We ran PET-OMat-S calculations in UPET on 12 crystals that contain scandium, and what you see in the table are the resulting longitudinal speed of sound, Debye temperature and maximum zone-centre phonon frequency without LO shift.

| crystal | structure | longitudinal speed of sound (km/s) | elastic Debye temperature (K) | max. phonon at Γ, no LO shift (cm⁻¹) |
|---|---|---|---|---|
| YSc2AlN4 | Pmmm | 8.798 | 761.6 | 629.79 |
| Sc2AlGaN4 | I-4 | 7.777 | 566.3 | 628.31 |
| Sc5InN6 | R32 | 7.672 | 566.5 | 615.69 |
| ScGaInN3 | P3m1 | 6.650 | 526.5 | 596.75 |
| Sc3Al3Ga2Ni | P-62m | 6.457 | 500.5 | 354.14 |
| YScIn2N4 | Pmm2 | 6.408 | 507.0 | 554.55 |
| Sc4Te | P-42_1c | 4.889 | 311.9 | 251.38 |
| ScAlAu | P6_3mc | 4.360 | 298.3 | 308.75 |
| ScPt5 | P6/mmm | 4.202 | 266.2 | 255.73 |
| Lu3Sc5Se | P-62m | 3.849 | 249.2 | 210.66 |
| MgScTlAg | F-43m | 3.572 | 226.1 | 194.82 |
| ScTlTe2 | R-3m | 3.068 | 188.3 | 228.87 |

Now compare maximum zone-centre phonon frequency without LO shift with longitudinal speed of sound: crystals with a higher maximum zone-centre phonon frequency without LO shift mostly have a higher longitudinal speed of sound too. If you compare YScIn2N4 with Sc3Al3Ga2Ni, it goes against the trend. YScIn2N4 has the higher maximum zone-centre phonon frequency without LO shift (554.55 cm⁻¹ against 354.14 cm⁻¹), and still its longitudinal speed of sound (6.408 km/s) is lower than that of Sc3Al3Ga2Ni (6.457 km/s). For the maximum zone-centre phonon frequency without LO shift, the 5 crystals that contain nitrogen give a mean of 605.02 cm⁻¹, and all the others a mean of 257.76 cm⁻¹.